The density of states near the Fermi level and Fermi velocity of crystals of space group R-3m that contain carbon

For 7 crystals of space group R-3m that contain carbon, the density of states near the Fermi level and Fermi velocity were calculated with SCAN using VASP, and the results are collected in the following table. Structural relaxation had already been done with PBEsol, and the calculations use those structures. Derived from the formula alone, the mean atomic mass is not a calculated result.

| crystal | mean atomic mass (u) | DOS within 0.2 eV of the Fermi level (states/eV per atom) | mean Fermi velocity (×10⁵ m/s) |
|---|---|---|---|
| Nb2SiC | 56 | 0.6 | 5.2 |
| Ta2SiC | 100 | 0.6 | 5.4 |
| Ti2C | 36 | 0.6 | 3.1 |
| WMoC2 | 76 | 0.5 | 6.5 |
| VMoC2 | 43 | 0.5 | 5.4 |
| TaMoC2 | 75 | 0.4 | 6.2 |
| TiSnC2 | 48 | 0.2 | 5.0 |

At one end of the range lies WMoC2, with a Fermi velocity of 6.5 ×10⁵ m/s. At the other lies Ti2C, with 3.1 ×10⁵ m/s. On the whole, a higher mean atomic mass goes with a higher Fermi velocity in this table. An exception to the tendency is found in Nb2SiC and VMoC2, where the mean atomic mass is higher for Nb2SiC (56 u versus 43 u) while the Fermi velocity of Nb2SiC is lower (5.2 ×10⁵ m/s versus 5.4 ×10⁵ m/s).